Below you find the density of states near the Fermi level and formation energy for 7 crystals of space group Cmcm. The numbers are calculated values. We used r2SCAN in GPAW 26.7.0. The column for mean atomic mass needs no calculation. The formula gives it directly.

| crystal | DOS within 0.2 eV of the Fermi level (states/eV per atom) | mean atomic mass (u) | formation energy (eV/atom) |
|---|---|---|---|
| MnHO2 | 0.305 | 21.99 | -1.58 |
| BaCuO2 | 0.168 | 58.22 | -1.80 |
| FeCo3Ge | 0.487 | 61.05 | -0.16 |
| HfSi2 | 0.226 | 78.22 | -0.56 |
| Sr2AuC | 0.705 | 96.06 | 0.12 |
| CsHgSe | 1.118 | 137.49 | -0.55 |
| GaRe3 | 0.525 | 157.09 | 0.07 |

- In most cases a higher formation energy goes with a higher density of states near the Fermi level.
- The tendency does not always hold. For GaRe3 the formation energy is 0.07 eV/atom, for CsHgSe it is -0.55 eV/atom. The density of states near the Fermi level of GaRe3 is 0.525 states/eV per atom, which is lower than the 1.118 states/eV per atom of CsHgSe.
- The formation energy of HfSi2 is -0.56 eV/atom, that of CsHgSe is -0.55 eV/atom. These are close. Yet the density of states near the Fermi level is 0.226 states/eV per atom for HfSi2 and 1.118 states/eV per atom for CsHgSe.
- Of all crystals here, CsHgSe has the highest density of states near the Fermi level: 1.118 states/eV per atom. BaCuO2 has the lowest density of states near the Fermi level: 0.168 states/eV per atom.